## Maximum zone-centre phonon frequency without LO shift, bulk modulus, elastic constant C33 and volume per atom of crystals that contain oxygen

For 20 crystals that contain oxygen I give here the maximum zone-centre phonon frequency without LO shift, bulk modulus, elastic constant C33 and volume per atom. The values come from my own calculations with PET-OMat-S, run in UPET.

```
crystal	max. phonon at Γ, no LO shift (cm⁻¹)	bulk modulus (GPa)	C33 (GPa)	volume per atom (Å³)
MgHgO2 (P3m1)	566.1	89.8	211.3	15.032
LuFeBi2O6 (R3)	621.4	96.3	129.5	14.081
NaFeBi2O6 (R3)	549.9	97.8	123.3	14.063
CaCrB2O6 (R-3)	1153.6	113.9	130.3	10.527
Li2TaZnO4 (P-6m2)	776.7	119.3	174.3	11.383
AgPO3 (R-3)	843.8	119.9	138.5	10.958
Ba2VPO6 (P4/mmm)	890.9	120.1	159.4	12.735
CdNi4HgO8 (I-4m2)	614.3	121.4	166.0	11.669
CoNiC2O6 (R-3)	1392.3	122.0	159.9	9.517
ScAuO2 (R-3m)	633.1	127.0	331.2	14.193
VZn2BO6 (R3)	1088.3	128.3	204.7	10.043
LaCrSO2 (P4/mmm)	460.5	129.0	269.4	15.144
Mg4CdSnO6 (P-3m1)	575.5	130.0	279.5	11.342
CrWO6 (P4/mmm)	692.1	141.2	361.7	13.791
Sr2TiMnO6 (P4/mmm)	656.6	146.4	297.6	11.953
ReMoO6 (P4mm)	910.9	161.3	145.5	13.884
La2MnAlO6 (P4/mmm)	678.9	163.6	181.3	11.643
MgTi2CoO6 (R3)	679.1	164.0	235.1	10.558
CrCoO3 (R3c)	625.6	194.3	302.1	9.430
ReW2O9 (P4/mmm)	906.6	223.4	597.5	14.131
```

On the whole, the bulk modulus is higher where the elastic constant C33 is higher. Compare MgHgO2 and ReMoO6. Although the elastic constant C33 of MgHgO2 (211.3 GPa) is higher than that of ReMoO6 (145.5 GPa), the bulk modulus of MgHgO2 (89.8 GPa) is lower than that of ReMoO6 (161.3 GPa). ScAuO2 and La2MnAlO6 depart from the tendency as well. Although ScAuO2 has the higher elastic constant C33 of the two (331.2 GPa versus 181.3 GPa), its bulk modulus (127.0 GPa) is lower than that of La2MnAlO6 (163.6 GPa). Of the crystals listed, ReW2O9 has the highest elastic constant C33, 597.5 GPa, and NaFeBi2O6 the lowest, 123.3 GPa.